The following table reports calculated values of the density of states near the Fermi level, basal-plane product of resistivity and mean free path and basal-plane Drude plasma energy for 13 crystals of space group P-6m2, obtained at the PBEsol level in the unnamed plane-wave code.

\begin{tabular}{lrrr}
\hline
crystal & DOS within 0.2 eV of the Fermi level (states/eV per atom) & basal-plane product of resistivity and mean free path (×10⁻¹⁶ Ω m²) & basal-plane Drude plasma energy (eV) \\
\hline
AlCu3 & 0.21 & 11.27 & 6.2 \\
SrAlGe & 0.41 & 16.53 & 4.4 \\
Ru3Mo & 0.94 & 5.17 & 7.3 \\
ZrVC2 & 0.35 & 28.37 & 2.6 \\
NiCu3 & 0.51 & 6.14 & 6.7 \\
IrRu3 & 0.75 & 5.03 & 8.3 \\
Au2PdSn & 0.47 & 10.44 & 6.5 \\
WMoC2 & 0.18 & 18.18 & 3.9 \\
Mo2P3 & 0.24 & 21.57 & 3.3 \\
TaNbSi2 & 0.83 & 12.18 & 4.3 \\
SrAlSi & 0.41 & 16.29 & 4.4 \\
In2Ni3Ag & 0.58 & 14.91 & 3.7 \\
TiAl2Ag & 0.46 & 13.23 & 4.4 \\
\hline
\end{tabular}

WMoC2 has the lowest density of states near the Fermi level in the table, 0.18 states/eV per atom, whereas that of Ru3Mo, 0.94 states/eV per atom, is the highest. On the whole, the density of states near the Fermi level and the basal-plane product of resistivity and mean free path move in opposite directions: where the density of states near the Fermi level is higher, the basal-plane product of resistivity and mean free path is usually smaller. A counterexample is provided by SrAlGe, whose density of states near the Fermi level is higher than that of AlCu3 (0.41 states/eV per atom against 0.21 states/eV per atom) while its basal-plane product of resistivity and mean free path is larger (16.53 ×10⁻¹⁶ Ω m² against 11.27 ×10⁻¹⁶ Ω m²).